Density and mean nearest-neighbour distance for a set of crystals that contain chlorine

Calculations with SevenNet-0 in SevenNet gave the density and mean nearest-neighbour distance of 9 crystals that contain chlorine, which are listed in the table. The mean atomic mass in the table was not a result of the calculations but followed from the formula.

| crystal | density (g/cm³) | mean nearest-neighbour distance (Å) | mean atomic mass (u) |
|---|---|---|---|
| PbClF (P4/nmm) | 6.87 | 2.750 | 87 |
| Ag4BrCl3 (Pm-3m) | 5.58 | 2.844 | 77 |
| Rb2HfI2Cl4 (I4/mmm) | 3.68 | 2.859 | 83 |
| CsCuCl3 (P6_3/mmc) | 3.61 | 2.694 | 61 |
| CsLaCl4 (R-3m) | 3.31 | 2.975 | 69 |
| Li2ICl (P4/mmm) | 3.21 | 2.789 | 44 |
| CsRbSnCl6 (F-43m) | 3.04 | 2.760 | 61 |
| Na2Ti3Cl8 (R-3m) | 2.54 | 2.578 | 36 |
| CaCl2 (Pnnm) | 2.10 | 2.763 | 37 |

The density ranged from 2.10 g/cm³ for CaCl2 to 6.87 g/cm³ for PbClF. In most pairs of crystals, the one with the higher density also had the higher mean atomic mass.

An example that did not follow was Ag4BrCl3 against Rb2HfI2Cl4. The density was 5.58 g/cm³ for Ag4BrCl3 and 3.68 g/cm³ for Rb2HfI2Cl4, yet the mean atomic mass of Ag4BrCl3 (77 u) was lower than that of Rb2HfI2Cl4 (83 u). The volume per atom of Rb2HfI2Cl4 is 37.37 Å³, while that of Ag4BrCl3 is 22.99 Å³. This is why Rb2HfI2Cl4 ends up less dense than Ag4BrCl3, even though its atoms are heavier on average. A close match in density (3.68 g/cm³ for Rb2HfI2Cl4, 3.61 g/cm³ for CsCuCl3) did not carry over to the mean atomic mass, which was 83 u and 61 u respectively.